We calculated maximum zone-centre phonon frequency without LO shift and Poisson's ratio for 8 crystals of space group F-43m with MACE-MPA-0, running MACE 0.3.16. The values follow. The mean atomic mass is not a calculated result but follows from the formula.

| crystal | mean atomic mass (u) | max. phonon at Γ, no LO shift (cm⁻¹) | Poisson's ratio |
|---|---|---|---|
| Be4TeS7 | 32.34 | 619 | 0.2924 |
| TiAgRhRu | 89.93 | 194 | 0.4123 |
| LiAlPtSn | 86.93 | 308 | 0.4501 |
| AlAgRhRu | 84.71 | 233 | 0.3594 |
| BaSrHfGeO6 | 57.21 | 728 | 0.2432 |
| KBaHfNbO6 | 54.38 | 800 | 0.2479 |
| MgZnGa4O8 | 35.47 | 651 | 0.3073 |
| TaNiWMo | 129.86 | 187 | 0.4193 |

Broadly, maximum zone-centre phonon frequency without LO shift falls as Poisson's ratio rises. LiAlPtSn and TiAgRhRu go against this tendency. The Poisson's ratio of LiAlPtSn is 0.4501 and that of TiAgRhRu is 0.4123, but the maximum zone-centre phonon frequency without LO shift of LiAlPtSn, 308 cm⁻¹, is higher than that of TiAgRhRu, 194 cm⁻¹. The Poisson's ratio is highest for LiAlPtSn and lowest for BaSrHfGeO6. Split by whether they contain oxygen, the crystals give mean Poisson's ratios of 0.2661 for the 3 that do and 0.3867 for the others.